**Data for crystals of space group P-62m that contain boron: calculated lattice parameter c, elastic constant C13, elastic constant C11 and volume per atom**

Listed here are 9 crystals of space group P-62m that contain boron with their lattice parameter c, elastic constant C13, elastic constant C11 and volume per atom. These are calculated values, obtained with MACE-MPA-0 in MACE 0.3.16, not measurements.

| crystal | c (Å) | C13 (GPa) | C11 (GPa) | volume per atom (Å³) |
|---|---|---|---|---|
| Fe6Ge2B | 2.8618 | 128 | 225 | 11.203 |
| VFeB | 2.9427 | 156 | 416 | 9.229 |
| Ni6Sn2B | 3.0370 | 121 | 192 | 12.579 |
| Ni6Pb2B | 3.1449 | 78 | 115 | 13.645 |
| Ni6BAs2 | 3.1714 | 154 | 269 | 11.108 |
| HfFeB | 3.2990 | 131 | 352 | 11.761 |
| HfMnB | 3.3073 | 152 | 409 | 12.030 |
| HfCoB | 3.3166 | 141 | 373 | 11.744 |
| HfRuB | 3.3300 | 149 | 380 | 13.208 |

The highest elastic constant C11 in the table belongs to VFeB (416 GPa). The lowest elastic constant C11 belongs to Ni6Pb2B (115 GPa). The elastic constant C11 and the elastic constant C13 tend to go together here. Where the elastic constant C11 is higher, the elastic constant C13 is mostly higher as well. One exception is HfCoB. Its elastic constant C11 is higher than that of Ni6BAs2 (373 GPa against 269 GPa), yet its elastic constant C13 is lower (141 GPa against 154 GPa).